This table gives calculated values of the densities of states near the Fermi level for 8 crystals of three elements. The calculations used vdW-DF as implemented in SIESTA 5.4.2. The geometries come from an earlier relaxation with PBE+D3(BJ). The column for mean atomic mass is derived from the formula rather than from the calculations.

| crystal | DOS within 0.2 eV of the Fermi level (states/eV per atom) | mean atomic mass (u) |
|---|---|---|
| GaTlTe2 (P-6m2) | 0.10 | 132 |
| GaHgTe2 (P-6m2) | 0.12 | 131 |
| HfPt2Se6 (P-3m1) | 0.11 | 116 |
| ReSeS (P-6m2) | 0.85 | 99 |
| TaWS4 (R3m) | 0.38 | 82 |
| ZrReS4 (P-6m2) | 0.53 | 68 |
| Fe4TeS3 (P4mm) | 0.63 | 56 |
| CuSnO2 (P4mm) | 0.46 | 54 |

The density of states near the Fermi level ranges from 0.10 states/eV per atom for GaTlTe2 to 0.85 states/eV per atom for ReSeS. The mean atomic mass and the density of states near the Fermi level broadly move in opposite directions: where the mean atomic mass is higher, the density of states near the Fermi level is mostly lower. ReSeS and CuSnO2 go against this tendency. The mean atomic mass of ReSeS is higher (99 u against 54 u), while its density of states near the Fermi level is higher: 0.85 states/eV per atom against 0.46 states/eV per atom. Of the crystals listed, 4 contain sulfur. Their mean density of states near the Fermi level is 0.60 states/eV per atom, while that of the others is 0.20 states/eV per atom.